**Table of computed mean nearest-neighbour distance and surface energy for films that contain lead**

For 13 films that contain lead, the table reports the mean nearest-neighbour distance and surface energy. All entries come from PET-MAD-S 1.6 calculations that we run in UPET.

```
crystal	crystal structure	film	mean nearest-neighbour distance (Å)	surface energy (J/m²)
LiBe2GePb(100)	P4/nmm	5.9 Å	2.41	0.476
Pb2PF(11-20)	R-3m	8.3 Å	2.50	0.339
CdPb2S3(100)	Immm	4.0 Å	2.56	0.249
Sn2Pb3SeS4(11-20)	R3m	6.4 Å	2.62	0.478
Sn2PbS3(10-10)	P-3m1	7.2 Å	2.65	0.254
Cd2CuAuPb2(110)	F222	9.5 Å	2.72	0.490
CdPbTeSe(11-20)	R3m	4.4 Å	2.72	0.160
PtPb(10-10)	NiAs type	11.4 Å	2.78	0.704
SnPb4Se5(11-20)	R-3m	6.6 Å	2.79	0.535
SnPb2Se3(11-20)	P-3m1	8.5 Å	2.81	0.246
PbSe(110)	rock salt	6.6 Å	3.01	0.598
Pb3TeSe2(010)	C2/m	20.2 Å	3.01	0.353
InPb(11-20)	R-3m	10.5 Å	3.22	0.379
```

We find no clear trend linking the mean nearest-neighbour distance to the surface energy across these crystals.